For 18 crystals that contain copper, we calculated the density of states near the Fermi level and Fermi velocity with LDA, using FLEUR MaX-R8.1, and the results are collected in the table below. The crystal structures used here had been relaxed beforehand with a different method, r2SCAN.

```
crystal,DOS within 0.2 eV of the Fermi level (states/eV per atom),mean Fermi velocity (×10⁵ m/s)
Cu3Sn (Fm-3m),0.213,12.351
AlCu3 (Fm-3m),0.266,11.844
InCu2Au (P4/mmm),0.272,11.363
Al2Cu (antifluorite),0.283,11.321
CuAg (P4/nmm),0.284,10.786
Cu2AgAu (I4/mmm),0.294,10.993
Cu3Ag (Cmmm),0.301,9.907
AlCu3 (P4/mmm),0.302,10.084
TiAlCuPt (F-43m),0.417,2.642
In3Cu (Cu3Au type),0.431,13.041
CuGeTeSe (P4/mmm),0.482,6.073
NiCu2Ag (I-4m2),0.482,5.698
CuAuO2 (R-3m),0.489,3.326
CuPtW2 (Pmm2),0.539,4.044
Cu3Ir (Cmmm),0.557,5.122
Cu2Ir (CdI2 type),0.706,4.215
ThCu2 (P6/mmm),0.747,4.016
Ti3Cu (Cu3Au type),1.724,1.641
```

Of all the entries, Ti3Cu reaches the highest density of states near the Fermi level, 1.724 states/eV per atom, whereas Cu3Sn shows the lowest, 0.213 states/eV per atom. Crystals with a higher density of states near the Fermi level tend to have a lower Fermi velocity. Compare In3Cu with CuAg. The density of states near the Fermi level is higher for In3Cu (0.431 states/eV per atom against 0.284 states/eV per atom), but the Fermi velocity of In3Cu is higher (13.041 ×10⁵ m/s against 10.786 ×10⁵ m/s). Cu3Ir and TiAlCuPt likewise do not follow the pattern: with a density of states near the Fermi level of 0.557 states/eV per atom, Cu3Ir lies above TiAlCuPt at 0.417 states/eV per atom, but the Fermi velocity of Cu3Ir, 5.122 ×10⁵ m/s, is higher than the 2.642 ×10⁵ m/s found for TiAlCuPt.